Crystals of three elements: calculated net spin moment per atom and band gap

The table below lists the net spin moment per atom and band gap of 14 crystals of three elements, calculated with HSE06 in the unnamed code. Before these calculations, all structures were relaxed with a different method, r2SCAN. The mean atomic mass column needs no calculation, since it is fixed by the formula of each crystal.

| crystal | mean atomic mass (u) | net moment per atom (μB) | band gap (eV) |
|---|---|---|---|
| MnCd3Te4 (Pmm2) | 112.8 | 0.00 | 1.9 |
| MnCd3S4 (Pmm2) | 65.1 | 0.00 | 2.3 |
| MnCd3Se4 (Pmm2) | 88.5 | 0.00 | 1.8 |
| TiTaO4 (I4_1md) | 48.8 | 0.17 | 1.7 |
| NbNiO4 (P2/c) | 35.9 | 0.17 | 1.6 |
| Sr3Ru2O7 (I4/mmm) | 48.1 | 0.33 | 0.0 |
| VWO4 (Pmn2_1) | 49.8 | 0.35 | 0.0 |
| Ga2Co3Sn2 (Immm) | 79.1 | 0.37 | 0.0 |
| ZrNiO3 (R-3) | 39.6 | 0.40 | 4.7 |
| TaAlCo2 (Heusler) | 81.4 | 0.50 | 0.0 |
| CrAg2O2 (P-3m1) | 59.9 | 0.58 | 0.0 |
| Co5RhMo2 (Amm2) | 73.7 | 0.93 | 0.0 |
| FeCo4Ni4 (I4/mmm) | 58.5 | 1.58 | 0.0 |
| FeCo8Ni3 (P-31m) | 58.6 | 1.68 | 0.0 |

Crystals with a larger band gap tend to have a smaller net spin moment per atom, though not without exceptions. The rule does not hold for every pair. Although ZrNiO3 has the larger band gap (4.7 eV, compared with 1.6 eV for NbNiO4), its net spin moment per atom of 0.40 μB is larger than the 0.17 μB of NbNiO4. For the other crystals the mean net spin moment per atom is 0.22 μB, whereas the 5 crystals that contain cobalt average 1.01 μB.